Each row of the table is one of 11 crystals of space group Pmmm that contain oxygen, and the columns give the shear modulus and Poisson's ratio. All values come from calculations with MACE-MPA-0, run in MACE 0.3.16.

```
crystal,shear modulus (GPa),Poisson's ratio
MgZnCu2O4,47.9,0.37
TiTaNb2O8,73.4,0.34
Zr3NbO8,89.4,0.33
ZrHfTiGeO8,97.8,0.29
HfGeSn2O8,91.9,0.29
GeSnO4,98.2,0.28
SnSiO4,112.5,0.27
HfSiGeSnO8,105.4,0.27
BaSrZrTiO6,89.1,0.26
Na3InO2,24.2,0.22
Sr2MnAlO5F,96.0,0.21
```

There is no clear connection between the shear modulus and the Poisson's ratio among these crystals. With a shear modulus of 89.4 GPa for Zr3NbO8 and 89.1 GPa for BaSrZrTiO6, the two are close in this respect. Their Poisson's ratio, however, differs clearly, at 0.33 against 0.26.